### Band gaps, computed for crystals of space group P3m1 that contain phosphorus

We calculated band gaps for 8 crystals of space group P3m1 that contain phosphorus with r2SCAN+D3(BJ), using VASP, and put the results in the table below. For the structures, we started from ones relaxed with PBEsol. The mean atomic mass is fixed by the formula alone and isn't an output of the calculations.

```
crystal	mean atomic mass (u)	band gap (eV)
Ga3SbAsP	73	0.0
AlInAsP	62	1.8
Ga3AsP2	58	1.6
Sr2PH	52	1.8
Al3SbAsP	51	0.8
Ga3PN2	45	0.0
Al3As2P	44	1.7
Al3AsP2	36	1.7
```

If you only looked at mean atomic mass, you'd call Sr2PH (52 u) and Al3SbAsP (51 u) alike. Their band gap of 1.8 eV and 0.8 eV says otherwise. As far as this table goes, mean atomic mass and band gap look unrelated. The 3 crystals that contain gallium have a mean band gap of 0.5 eV, the rest 1.6 eV.